Computed maximum gap near the Fermi level, change in volume per atom and distance to the site's neighbours of selected point defects in crystals that contain tellurium

For 9 point defects in crystals that contain tellurium, the maximum gap near the Fermi level, change in volume per atom and distance to the site's neighbours were calculated with the unnamed code at the r2SCAN level. The results are given in the table.

```
crystal     crystal structure                      defect  max. gap near the Fermi level (eV)  change in volume (%)  mean distance to neighbours (Å)
AlAgTe2                 I-42d                      25% Sn                                 0.4                  4.34                            2.921
GaCuTe2                 I-42d  Zn-doped, cell of 40 atoms                                 0.6                  1.60                            2.652
ZnCdTe2                  P3m1  Cu-doped, cell of 36 atoms                                 1.1                 −0.84                            2.618
In2CdTe4                  I-4  Ga-doped, cell of 35 atoms                                 1.2                 −0.56                            2.705
Zn2CdTe3               P6_3mc  Cu-doped, cell of 36 atoms                                 1.2                 −0.93                            2.604
MgTe                 wurtzite  Ge-doped, cell of 36 atoms                                 1.5                 −0.46                            2.738
ZnTe                 wurtzite  Ca-doped, cell of 36 atoms                                 1.8                  2.69                            2.966
BeTe              zinc blende                     12.5% S                                 2.2                 −4.81                            2.231
Mg2AlAgTe4              I-42m  Zn-doped, cell of 40 atoms                                 2.3                 −0.18                            2.645
```

- The extremes of the distance to the site's neighbours are given by Ca-doped ZnTe with 2.966 Å at the upper end and by BeTe with 12.5% S with 2.231 Å at the lower end.
- Crystals with a larger change in volume per atom tend to have a larger distance to the site's neighbours as well.
- Zn-doped GaCuTe2 goes against this: its change in volume per atom is larger than that of Ge-doped MgTe (1.60 % against −0.46 %), yet its distance to the site's neighbours is smaller (2.652 Å against 2.738 Å).
- An exception is likewise recorded for Zn-doped Mg2AlAgTe4 relative to Ga-doped In2CdTe4. The larger change in volume per atom belongs to Zn-doped Mg2AlAgTe4, at −0.18 % against −0.56 %, yet a distance to the site's neighbours of 2.645 Å is obtained for Zn-doped Mg2AlAgTe4, which is smaller than the 2.705 Å of Ga-doped In2CdTe4.